**Densities of crystals that contain gold**

In this section we look at 10 crystals that contain gold, whose densities were calculated with PET-OMat-S in UPET 0.3.1 and are given in the table below. We should add that the mean atomic mass does not come from the calculations, since it is fixed by the chemical formula alone. Calculations of this kind do not tell us whether all of these crystals can actually be made, and some of them exist only on paper.

```
crystal	mean atomic mass (u)	density (g/cm³)
InAu6Bi5 (R32)	195.13	12.531
LiAuCl2 (P3m1)	68.70	4.819
Co2AuBiO4 (C2/m)	73.48	9.906
In8Ni2AgAu (P422)	111.73	8.906
LuAu (CsCl type)	185.97	14.091
Cu7Ag2Au3 (P-4m2)	104.29	12.040
BeAu2 (I4/mmm)	134.32	15.321
In4AgAu (P4/mmm)	127.35	8.385
YAl8Au4 (I4/mmm)	84.05	7.810
GaCoAgAu (P4mm)	108.37	11.801
```

Of the crystals in the table, BeAu2 has the highest density, 15.321 g/cm³, and LiAuCl2 the lowest, 4.819 g/cm³. In most cases, a crystal with a higher density also has a higher mean atomic mass, though this should be read as a tendency rather than a strict rule. Looking closely, Cu7Ag2Au3 and In4AgAu do not fit the pattern. The density is 12.040 g/cm³ for Cu7Ag2Au3 and 8.385 g/cm³ for In4AgAu, while the mean atomic mass is 104.29 u for Cu7Ag2Au3 and 127.35 u for In4AgAu, so the mean atomic mass of Cu7Ag2Au3 is lower. The atoms of In4AgAu occupy more room than those of Cu7Ag2Au3, at 25.22 Å³ per atom against 14.38 Å³. Because density equals mean atomic mass divided by volume per atom, this is why In4AgAu is less dense even though its atoms are heavier. A further exception appears when we compare BeAu2 with InAu6Bi5. Although BeAu2 has a higher density than InAu6Bi5, 15.321 g/cm³ as opposed to 12.531 g/cm³, its mean atomic mass is lower, at 134.32 u compared with 195.13 u. Although the atoms of InAu6Bi5 are heavier, it is the less dense of the two, because they take up more room: 25.86 Å³ per atom against 14.56 Å³ for BeAu2. Since density is the mean atomic mass divided by the volume per atom, this larger volume accounts for the result.